Calculations with PBE in GPAW provide the ionisation energy, band gap and electron affinity of 7 films with (010) faces, which are set out in the table below. The calculations start from crystal structures that had already been relaxed with PBEsol.

```
crystal	crystal structure	film	ionisation energy (eV)	band gap (eV)	electron affinity (eV)
AlGa2Sb3(010)	Imm2	19.5 Å	4.428	0.567	3.860
Li2AgCl3(010)	Immm	10.5 Å	5.633	3.003	2.630
Ge3Sn2Te3Se2(010)	Cm	6.3 Å	4.374	0.310	4.063
Sb2Te2Se(010)	C2/m	6.3 Å	4.373	0.304	4.068
PdSeS(010)	P2_1/c	5.7 Å	5.161	0.540	4.621
Ga3SbAs2(010)	Imm2	18.6 Å	4.529	0.564	3.966
BaH2(010)	Pnma	6.2 Å	3.572	2.579	0.993
```

Within this set, PdSeS(010) has the largest electron affinity, at 4.621 eV, whereas BaH2(010) has the smallest electron affinity, at 0.993 eV. In most cases, a crystal whose electron affinity is larger than that of another has the smaller band gap of the two, though some pairs depart from this pattern. Li2AgCl3(010) runs against this tendency: its electron affinity of 2.630 eV is larger than that of BaH2(010) (0.993 eV), yet its band gap, 3.003 eV, is larger than the 2.579 eV found for BaH2(010). The mean electron affinity is 4.251 eV among the 3 crystals that contain selenium and 2.862 eV among those that do not.